### Computed gap between filled and empty levels and maximum shift of a host atom for a set of germanium vacancies

We calculated the gap between filled and empty levels and maximum shift of a host atom of 6 germanium vacancies with r2SCAN+D3(BJ)-ATM in the unnamed code. The results are collected in the table below.

| crystal | crystal structure | defect | gap between filled and empty levels (eV) | max. shift of a host atom (Å) |
|---|---|---|---|---|
| Sr3GeO5 | P-43m | Ge vacancy, cell of 35 atoms | 1.3 | 0.32 |
| GeO2 | P3_221 | Ge vacancy, cell of 26 atoms | 1.3 | 0.25 |
| MgGa2GeN4 | I-4 | Ge vacancy, cell of 39 atoms | 0.8 | 0.35 |
| SiGe4SnN8 | I-4 | Ge vacancy, cell of 27 atoms | 0.5 | 0.24 |
| Ge3Sn | Pmn2_1 | Ge vacancy (site 5 of 6), cell of 31 atoms | 0.0 | 0.35 |
| GeSnO4 | Cmmm | Ge vacancy, cell of 23 atoms | 0.0 | 0.24 |

For these crystals, the gap between filled and empty levels and the maximum shift of a host atom are not related in any obvious way.